We calculate the band gap, density of states near the Fermi level and density of 15 crystals that contain silicon with PBE in ABINIT 10.8.3 and collect the values in the table below. We obtain the mean atomic mass from the formula, not from the calculations.

```json
[
  {"crystal": "PtSi (zinc blende)", "band gap (eV)": 0.00, "mean atomic mass (u)": 111.58, "DOS within 0.2 eV of the Fermi level (states/eV per atom)": 0.412, "density (g/cm³)": 9.234},
  {"crystal": "PtSi (Pnma)", "band gap (eV)": 0.00, "mean atomic mass (u)": 111.58, "DOS within 0.2 eV of the Fermi level (states/eV per atom)": 0.237, "density (g/cm³)": 12.034},
  {"crystal": "Zr3Ru2WSi3 (Amm2)", "band gap (eV)": 0.00, "mean atomic mass (u)": 82.66, "DOS within 0.2 eV of the Fermi level (states/eV per atom)": 0.391, "density (g/cm³)": 8.437},
  {"crystal": "SiSn (CsCl type)", "band gap (eV)": 0.00, "mean atomic mass (u)": 73.40, "DOS within 0.2 eV of the Fermi level (states/eV per atom)": 0.553, "density (g/cm³)": 5.636},
  {"crystal": "SiSn (I-4m2)", "band gap (eV)": 0.00, "mean atomic mass (u)": 73.40, "DOS within 0.2 eV of the Fermi level (states/eV per atom)": 0.420, "density (g/cm³)": 5.543},
  {"crystal": "TiTaSi2 (Cmmm)", "band gap (eV)": 0.00, "mean atomic mass (u)": 71.25, "DOS within 0.2 eV of the Fermi level (states/eV per atom)": 0.551, "density (g/cm³)": 7.699},
  {"crystal": "TiTaSi4 (Amm2)", "band gap (eV)": 0.00, "mean atomic mass (u)": 56.86, "DOS within 0.2 eV of the Fermi level (states/eV per atom)": 0.458, "density (g/cm³)": 6.427},
  {"crystal": "HfTiSi4 (Amm2)", "band gap (eV)": 0.00, "mean atomic mass (u)": 56.45, "DOS within 0.2 eV of the Fermi level (states/eV per atom)": 0.236, "density (g/cm³)": 6.081},
  {"crystal": "SiGe (I-4m2)", "band gap (eV)": 0.00, "mean atomic mass (u)": 50.36, "DOS within 0.2 eV of the Fermi level (states/eV per atom)": 0.376, "density (g/cm³)": 4.849},
  {"crystal": "SiGe (NiAs type)", "band gap (eV)": 0.00, "mean atomic mass (u)": 50.36, "DOS within 0.2 eV of the Fermi level (states/eV per atom)": 0.371, "density (g/cm³)": 4.548},
  {"crystal": "Fe3Si (Cu3Au type)", "band gap (eV)": 0.00, "mean atomic mass (u)": 48.91, "DOS within 0.2 eV of the Fermi level (states/eV per atom)": 0.697, "density (g/cm³)": 7.102},
  {"crystal": "ZrTiSi4 (Amm2)", "band gap (eV)": 0.00, "mean atomic mass (u)": 41.91, "DOS within 0.2 eV of the Fermi level (states/eV per atom)": 0.235, "density (g/cm³)": 4.460},
  {"crystal": "Ti2Si (R-3m)", "band gap (eV)": 0.00, "mean atomic mass (u)": 41.27, "DOS within 0.2 eV of the Fermi level (states/eV per atom)": 0.535, "density (g/cm³)": 3.915},
  {"crystal": "Si5C (P3m1)", "band gap (eV)": 0.00, "mean atomic mass (u)": 25.41, "DOS within 0.2 eV of the Fermi level (states/eV per atom)": 0.098, "density (g/cm³)": 2.485},
  {"crystal": "SiC (WC type)", "band gap (eV)": 0.00, "mean atomic mass (u)": 20.05, "DOS within 0.2 eV of the Fermi level (states/eV per atom)": 0.286, "density (g/cm³)": 3.640}
]
```

The density ranges from 2.485 g/cm³ for Si5C to 12.034 g/cm³ for PtSi (Pnma). A higher mean atomic mass tends to go with a higher density. Compare SiSn (I-4m2) with Fe3Si: SiSn (I-4m2) has the higher mean atomic mass (73.40 u versus 48.91 u) but the lower density (5.543 g/cm³ versus 7.102 g/cm³). We compare the two factors of the density. The mean atomic mass of SiSn (I-4m2) is higher, which raises its density, but its volume per atom of 22.0 Å³ exceeds the 11.4 Å³ of Fe3Si by enough that SiSn (I-4m2) is still the less dense crystal.